The table below lists the lattice parameter a, bulk modulus and shear modulus of 12 crystals of space group Pm-3m that contain carbon, all calculated with PET-MAD-S 1.6 in UPET.

| crystal | a (Å) | bulk modulus (GPa) | shear modulus (GPa) |
|---|---|---|---|
| Sc3CdC | 4.5272 | 91.89 | 76.21 |
| Hf4CN3 | 4.5597 | 247.37 | 154.50 |
| La3InC | 5.2068 | 69.96 | 37.83 |
| NbW3C4 | 4.3882 | 319.88 | 126.34 |
| Ta3MoC4 | 4.4352 | 272.30 | 143.04 |
| Hf3TaC4 | 4.5883 | 235.81 | 170.15 |
| TaV3C4 | 4.2553 | 248.37 | 149.22 |
| Ta3VC4 | 4.4016 | 254.33 | 152.66 |
| TaMo3C4 | 4.3908 | 297.61 | 92.00 |
| La3AlC | 5.1756 | 65.74 | 42.17 |
| Nb3WC4 | 4.4598 | 276.66 | 138.54 |
| Nb4C3N | 4.4860 | 243.57 | 114.97 |

The lattice parameter a ranges from 4.2553 Å for TaV3C4 up to 5.2068 Å for La3InC. There is a general tendency in the table for the lattice parameter a to decrease as the bulk modulus increases. Contrary to this tendency, Nb3WC4 has a higher bulk modulus than TaV3C4 (276.66 GPa against 248.37 GPa), while its lattice parameter a is larger (4.4598 Å against 4.2553 Å). For the 5 crystals in the table that contain tantalum, the lattice parameter a averages 4.4142 Å. The other crystals have a mean lattice parameter a of 4.6862 Å.